This table holds calculated change in volume per atom and distance to the site's neighbours for 17 point defects in crystals that contain germanium. The calculations were done in GPAW at the PBE level.

| crystal | crystal structure | defect | change in volume (%) | mean distance to neighbours (Å) |
|---|---|---|---|---|
| Si3Ge5 | P-43m | Bi-doped, cell of 32 atoms | 3.0 | 2.732 |
| Si5GeN8 | R-3m | 12.5% C | 2.2 | 1.944 |
| Ti4Si7Ge | C2 | 14.3% Al | 2.0 | 2.724 |
| Pt3SiGe | Cmcm | Sn-doped, cell of 30 atoms | 1.3 | 2.706 |
| Si9Ge7 | P3m1 | 14.3% As | 0.7 | 2.465 |
| ZnGeN2 | P3m1 | 25% Al | 0.4 | 1.923 |
| SiGeC | C2/m | 12.5% Ga | 0.4 | 2.051 |
| Si4Ge7Sn | Cm | 8.33% P | 0.1 | 2.453 |
| Ge2Sn | P-3m1 | P-doped, cell of 24 atoms | −0.1 | 2.529 |
| SiGe4C | P3m1 | Ga-doped, cell of 24 atoms | −0.3 | 2.415 |
| Si7GeC8 | P3m1 | 4.76% P | −0.4 | 1.840 |
| Ca2Ge | I4/mmm | Na-doped, +1.5% biaxial strain in the (001) plane, cell of 24 atoms | −0.4 | 3.202 |
| Si2GeC | Pmm2 | Ga-doped, cell of 32 atoms | −0.5 | 2.445 |
| Si9Ge | R3m | P-doped, cell of 40 atoms | −0.6 | 2.370 |
| Ti2GeC | P6_3/mmc | V-doped, cell of 32 atoms | −0.8 | 2.070 |
| Li2CdGeSe4 | I-42m | Zn-doped, cell of 40 atoms | −1.2 | 2.520 |
| Ge2SnTeSe2 | P3m1 | 25% P | −4.8 | 2.780 |

We see no clear connection between the change in volume per atom and the distance to the site's neighbours of these crystals. The largest distance to the site's neighbours in the table belongs to Na-doped Ca2Ge, at 3.202 Å. The smallest belongs to Si7GeC8 with 4.76% P, at 1.840 Å.